We computed the band gaps of 14 crystals that contain lithium with G0W0@PBE in ABINIT. The values are listed below. All structures were taken from an earlier relaxation with PBEsol. The mean atomic mass in the table is not a result of the calculations. It follows directly from the chemical formula.

```
crystal            structure  band gap (eV)  mean atomic mass (u)
LiAlF4                 P-43m          11.67                  18.3
BaLiF3      cubic perovskite           9.91                  40.3
Li2O            antifluorite           7.38                  10.0
LiPF4                  P-43m           6.28                  19.0
Li2O                   Pn-3m           4.46                  10.0
LiMgN           half-Heusler           3.63                  15.1
LiNbO3                  P4mm           3.38                  29.6
LiAg2BrCl2              P3m1           3.31                  62.2
LiZnP           half-Heusler           1.88                  34.4
LiBeSb                P6_3mc           1.33                  45.9
LiBeSb                P4/nmm           1.21                  45.9
CsLiSnN2               P-4m2           1.17                  57.3
BaLiP                  P-6m2           1.15                  58.4
BaLiSb                 P-6m2           1.12                  88.7
```

Among the crystals in the table, LiAlF4 has the largest band gap (11.67 eV) and BaLiSb has the smallest band gap (1.12 eV). In most cases, a larger band gap goes together with a lower mean atomic mass.

The trend does not hold for BaLiF3 and LiMgN. Although BaLiF3 has the larger band gap of the two (9.91 eV against 3.63 eV), its mean atomic mass is higher than that of LiMgN (40.3 u against 15.1 u). LiAg2BrCl2 and LiBeSb (P4/nmm) are likewise an exception, since LiAg2BrCl2 has the larger band gap, 3.31 eV compared with 1.21 eV, but a mean atomic mass that is higher: 62.2 u compared with 45.9 u. If the table is split into the 3 crystals that contain fluorine and the others, the mean band gap is 9.29 eV for the first group and 2.73 eV for the second.